Here we turn to 10 crystals that contain aluminium. Their band gap and density, as listed in the table, come from calculations with vdW-DF performed in SIESTA.

| crystal | structure | band gap (eV) | density (g/cm³) |
|---|---|---|---|
| ScAl3O6 | R3 | 5.032 | 3.789 |
| Al2O3 | C2/m | 4.587 | 3.436 |
| AlBN2 | P3m1 | 4.573 | 3.200 |
| AlB3N4 | P-43m | 3.997 | 3.308 |
| AlB5N6 | Amm2 | 2.709 | 2.185 |
| ScAl2InO6 | Imm2 | 2.156 | 4.970 |
| AlCuO2 | P6_3/mmc | 1.787 | 4.792 |
| AlGaIn2P4 | Fmm2 | 1.034 | 3.775 |
| TaAl3 | I4/mmm | 0.000 | 6.641 |
| Al2PN | P3m1 | 0.000 | 2.599 |

In this set, knowing the density of a crystal says little about its band gap.